**Computed elastic constant C13, elastic constant C33, volume per atom and elastic constant C44 for crystals that contain nickel**

For 13 crystals that contain nickel, the table lists elastic constant C13, elastic constant C33, volume per atom and elastic constant C44. These are calculated values, obtained with PET-OMat-S in UPET 0.3.1.

| crystal | structure | C13 (GPa) | C33 (GPa) | volume per atom (Å³) | C44 (GPa) |
|---|---|---|---|---|---|
| NiPtF6 | R-3 | 34.22 | 88.33 | 12.754 | 42.84 |
| NiAgAsI | R3m | 45.70 | 105.26 | 22.351 | 7.38 |
| CdNi2Pb | P-6m2 | 52.04 | 155.48 | 18.102 | 32.00 |
| In2Ni3Cu | P-6m2 | 53.05 | 252.40 | 14.316 | 14.91 |
| In4NiPd | P4/mmm | 56.22 | 106.73 | 21.354 | 26.70 |
| MnCoNi6 | R-3m | 77.73 | 346.51 | 11.167 | 19.40 |
| Co3Ni2Ir | P-3m1 | 113.76 | 389.42 | 11.747 | 91.59 |
| Fe2CoNi2Pt3 | R3m | 121.51 | 333.56 | 13.211 | 60.60 |
| FeCo4Ni4 | I4/mmm | 150.86 | 237.94 | 10.885 | 129.56 |
| NiIrSi | P6_3/mmc | 157.07 | 388.20 | 12.336 | 100.08 |
| MnNi6Pt5 | P4/mmm | 161.37 | 231.76 | 13.123 | 106.59 |
| Co2NiCu4Ir | P4/mmm | 178.41 | 182.74 | 11.805 | 135.25 |
| FeNi7Pt6 | P4/mmm | 184.76 | 296.23 | 13.074 | 109.49 |

There is a general tendency for the elastic constant C13 to be higher where the elastic constant C44 is higher. Take NiPtF6 and In2Ni3Cu, which do not fit: the elastic constant C44 of NiPtF6 is higher (42.84 GPa, against 14.91 GPa for In2Ni3Cu), whilst its elastic constant C13 is lower (34.22 GPa, against 53.05 GPa).